Crystals of two elements: densities of states at the Fermi level

The table lists densities of states at the Fermi level for 12 crystals of two elements, calculated with PBEsol in GPAW. The calculations start from structures that had previously been relaxed with PBE. The mean atomic mass is not a result of the calculations, but follows directly from the chemical formula.

| crystal | DOS at the Fermi level (states/eV per atom) | mean atomic mass (u) |
|---|---|---|
| WSi2 (I4/mmm) | 0.075 | 80 |
| Si3C (P-4m2) | 0.123 | 24 |
| Ge3C (R3m) | 0.141 | 57 |
| AlCu7 (P2/m) | 0.323 | 59 |
| GaCu7 (P2/m) | 0.328 | 64 |
| NbC (rock salt) | 0.373 | 52 |
| WSi2 (P6/mmm) | 0.415 | 80 |
| WN (WC type) | 0.506 | 99 |
| TaAs2 (P6_222) | 0.571 | 110 |
| TaAl2 (P6_222) | 0.575 | 78 |
| Fe3Pt2 (Immm) | 0.924 | 112 |
| NiAg (R-3m) | 1.036 | 83 |

Crystals with a higher mean atomic mass tend to have a higher density of states at the Fermi level as well, though not in every case. A departure from this pattern is seen for WSi2 (I4/mmm) and NbC. Their mean atomic masses are 80 u and 52 u, so WSi2 (I4/mmm) has the higher mean atomic mass, but the densities of states at the Fermi level are 0.075 states/eV per atom and 0.373 states/eV per atom, so the density of states at the Fermi level of WSi2 (I4/mmm) is lower.